Crystals of space group Cm that contain oxygen: density, minimum direct gap and mean nearest-neighbour distance

For 8 crystals of space group Cm that contain oxygen, density, minimum direct gap and mean nearest-neighbour distance were calculated with WC using SIESTA. The results are given below.

\begin{tabular}{lrrr}
\hline
crystal & density (g/cm³) & minimum direct gap (eV) & mean nearest-neighbour distance (Å) \\
\hline
Ta2O5 & 8.3 & 3.110 & 1.9353 \\
Al2GaInO6 & 5.3 & 2.320 & 1.8946 \\
Nb2O5 & 5.0 & 2.528 & 1.9277 \\
ScAl2InO6 & 4.8 & 3.019 & 1.9272 \\
NbVO5 & 4.1 & 1.858 & 1.7760 \\
Sc2SiGeO7 & 3.8 & 4.630 & 1.7600 \\
V2O5 & 3.6 & 1.463 & 1.7320 \\
ScAl3O6 & 3.6 & 4.365 & 1.8190 \\
\hline
\end{tabular}

- The minimum direct gap ranges from 1.463 eV for V2O5 to 4.630 eV for Sc2SiGeO7.
- Sorting the entries by mean nearest-neighbour distance does not produce any clear trend in minimum direct gap.
- Separating the 3 crystals that contain scandium from the others gives mean minimum direct gaps of 4.005 eV and 2.256 eV, respectively.